**Computed maximum atomic spin moment, substitution energy and gap between filled and empty levels of sulfur-doped crystals**

The table lists the maximum atomic spin moment, substitution energy and gap between filled and empty levels of 6 sulfur-doped crystals, calculated with r2SCAN in the unnamed plane-wave code.

| crystal | crystal structure | defect | max. spin moment of an atom (μB) | substitution energy (eV) | gap between filled and empty levels (eV) |
|---|---|---|---|---|---|
| LiF | rock salt | S-doped, cell of 54 atoms | 0.5 | 8.1 | 0.00 |
| CaF2 | fluorite | S-doped, cell of 48 atoms | 0.6 | 7.6 | 0.00 |
| GaAlP2 | R3m | S-doped, cell of 28 atoms | 0.3 | 0.2 | 0.13 |
| Ge3N4 | P31c | S-doped, cell of 28 atoms | 0.1 | 2.7 | 0.45 |
| BN | – | S-doped, sheet, cell of 32 atoms | 0.0 | 4.9 | 0.92 |
| MnCdSe2 | Cm | S-doped, cell of 32 atoms | 4.3 | -0.2 | 1.44 |

As a rule, the substitution energy falls as the gap between filled and empty levels rises, although individual crystals deviate. The tendency does not hold for S-doped BN and S-doped GaAlP2. Although S-doped BN has a larger gap between filled and empty levels (0.92 eV against 0.13 eV), its substitution energy is higher (4.9 eV against 0.2 eV). Across the table, S-doped LiF is at the top end of the substitution energy range with 8.1 eV, and S-doped MnCdSe2 is at the bottom end with -0.2 eV.

The defects are neutral, and their energies are for atoms exchanged with the pure elements.